Maximum zone-centre phonon frequency without LO shift and mean nearest-neighbour distance of crystals that contain tantalum

Below you'll find maximum zone-centre phonon frequency without LO shift and mean nearest-neighbour distance for 13 crystals that contain tantalum. These are calculated values. I used UPET with PET-MAD-S 1.6.

```
crystal	max. phonon at Γ, no LO shift (cm⁻¹)	mean nearest-neighbour distance (Å)
Na4TaSbAs4 (I222)	259	2.68
TaSnS2 (P6_3/mmc)	385	2.56
TaBiSe4 (I4_1/a)	248	2.52
ZrHfTa2S8 (P422)	411	2.42
TaVSe5 (C2/m)	375	2.36
Ta3VS10 (Cm)	473	2.28
TaNb3C4 (Pmm2)	641	2.23
Ta6NbC7 (R-3m)	618	2.23
Ta2Nb2MoC5 (R-3m)	605	2.22
TiTa5C6 (Pmmm)	620	2.21
TaSiB2 (R-3m)	576	2.20
Ta3Al3C5 (P6_3/mmc)	885	2.08
TaVO5 (P-1)	923	1.79
```

There is a rough inverse trend. A larger mean nearest-neighbour distance mostly comes with a lower maximum zone-centre phonon frequency without LO shift. Compare TaNb3C4 with TaSiB2. TaNb3C4 has a larger mean nearest-neighbour distance (2.23 Å against 2.20 Å). Its maximum zone-centre phonon frequency without LO shift, though, is higher: 641 cm⁻¹ against 576 cm⁻¹. For mean nearest-neighbour distance, Na4TaSbAs4 is at the top with 2.68 Å. TaVO5 is at the bottom with 1.79 Å.